Surface energy and density of states near the Fermi level of films with (110) faces

This entry collects the surface energy and density of states near the Fermi level of 9 films with (110) faces. All values come from PBEsol calculations run in GPAW.

| crystal | crystal structure | film | surface energy (J/m²) | DOS within 0.2 eV of the Fermi level (states/eV per atom) |
|---|---|---|---|---|
| BeCo2Si(110) | Heusler | 5.6 Å | 3.0 | 0.72 |
| TaMo2SbN2(110) | P4mm | 8.7 Å | 1.3 | 0.47 |
| TiRu2W(110) | P4/mmm | 12.5 Å | 2.7 | 0.85 |
| Hf2TiC2O(110) | I4/mmm | 6.8 Å | 1.6 | 0.31 |
| NiSi2(110) | fluorite | 9.5 Å | 1.4 | 0.32 |
| RhPb(110) | CsCl type | 4.7 Å | 0.6 | 0.90 |
| W5Mo2(110) | C2/m | 8.6 Å | 3.7 | 0.85 |
| YRh(110) | CsCl type | 14.4 Å | 1.4 | 0.65 |
| TiIrSi2(110) | Pmc2_1 | 8.9 Å | 1.1 | 0.46 |

Within this table there is no discernible connection between the surface energy and the density of states near the Fermi level. The density of states near the Fermi level ranges from 0.31 states/eV per atom for Hf2TiC2O(110) to 0.90 states/eV per atom for RhPb(110).